Values of maximum zone-centre phonon frequency without LO shift and density in crystals that contain hydrogen

Using SIESTA and vdW-DF-cx, we obtained the maximum zone-centre phonon frequency without LO shift and density of 10 crystals that contain hydrogen, listed in the table that follows.

```
crystal                   max. phonon at Γ, no LO shift (cm⁻¹)  density (g/cm³)
RbH (rock salt)                                         430.14            2.660
Pb2PH (P3m1)                                            466.01            7.860
Sr2PH (P3m1)                                            805.61            2.978
Ca2PH (P3m1)                                            892.42            1.933
KMgH3 (cubic perovskite)                               1177.24            1.676
LuH2 (fluorite)                                        1246.46            9.578
AlSiPbH (P3m1)                                         1301.88            5.868
CdSnPbH2 (P3m1)                                        1311.17            7.756
Sc2H3Br3 (R32)                                         1483.71            4.325
KAl2TlH8 (Cmmm)                                        1786.42            3.580
```

The maximum zone-centre phonon frequency without LO shift and the density do not appear to be related in any systematic way here. The mean density is 7.161 g/cm³ among the 3 entries that contain lead and 3.819 g/cm³ among those that do not. At the top end of the density values sits LuH2 with 9.578 g/cm³. At the bottom end is KMgH3 with 1.676 g/cm³.